**Films that contain tin, calculated minimum direct gap, surface energy, mean nearest-neighbour distance and electron affinity**

Calculations with PBEsol in VASP 6.6.1 gave minimum direct gap, surface energy, mean nearest-neighbour distance and electron affinity for 15 films that contain tin, as tabulated below.

```
crystal          crystal structure    film  minimum direct gap (eV)  surface energy (J/m²)  mean nearest-neighbour distance (Å)  electron affinity (eV)
Cs2SnBr6(111)                Fm-3m   6.2 Å                     1.79                   0.06                               2.8574                     4.5
Cs2SnCl6(111)                Fm-3m   6.0 Å                     2.97                   0.07                               2.6930                     3.9
SnF2(001)                 P4_12_12   8.2 Å                     4.19                   0.11                               2.0867                     2.2
Sn2Sb2Te5(010)                  Cm  12.4 Å                     0.51                   0.24                               2.8996                     4.1
SnPb2TeSe2(010)               Imm2   9.3 Å                     0.52                   0.24                               2.9442                     3.9
SnS(110)                 rock salt  12.2 Å                     0.57                   0.28                               2.6503                     3.8
SnSe(110)                rock salt   8.4 Å                     0.67                   0.32                               2.7727                     4.0
Ba2SnO4(001)                I4/mmm   6.6 Å                     2.44                   0.53                               2.2853                     1.3
Na2CdSnS4(001)               I-42m   9.9 Å                     0.43                   0.81                               2.5672                     5.7
Si2Ge2SnC(100)                Imm2   3.8 Å                     1.16                   0.90                               2.0460                     4.2
In2SiSnO7(010)                  Cm   8.9 Å                     2.14                   1.03                               1.8397                     4.9
Ca2SnO4(010)                  Pbam   9.7 Å                     2.77                   1.31                               2.1260                     2.5
SnSiO4(010)                   Cmmm   9.7 Å                     1.38                   1.35                               1.8490                     5.7
MgSnN2(11-20)                 P3m1   5.1 Å                     0.33                   1.49                               2.0065                     4.9
SnO2(100)                     Pbcn   7.1 Å                     1.46                   1.69                               2.0114                     6.6
```

The highest surface energy in the table belongs to SnO2(100) at 1.69 J/m², the lowest to Cs2SnBr6(111) at 0.06 J/m². The table shows a tendency for surface energy to be lower where mean nearest-neighbour distance is larger.

The tendency does not hold for SnSe(110) and SnF2(001). With mean nearest-neighbour distance values of 2.7727 Å and 2.0867 Å, the surface energy of SnSe(110) is higher: 0.32 J/m² against 0.11 J/m². With almost equal mean nearest-neighbour distance (2.0867 Å, 2.1260 Å), SnF2(001) and Ca2SnO4(010) still differ in surface energy, at 0.11 J/m² and 1.31 J/m². Averaged over the 5 crystals that contain oxygen, surface energy is 1.18 J/m². Over the other crystals it is 0.45 J/m².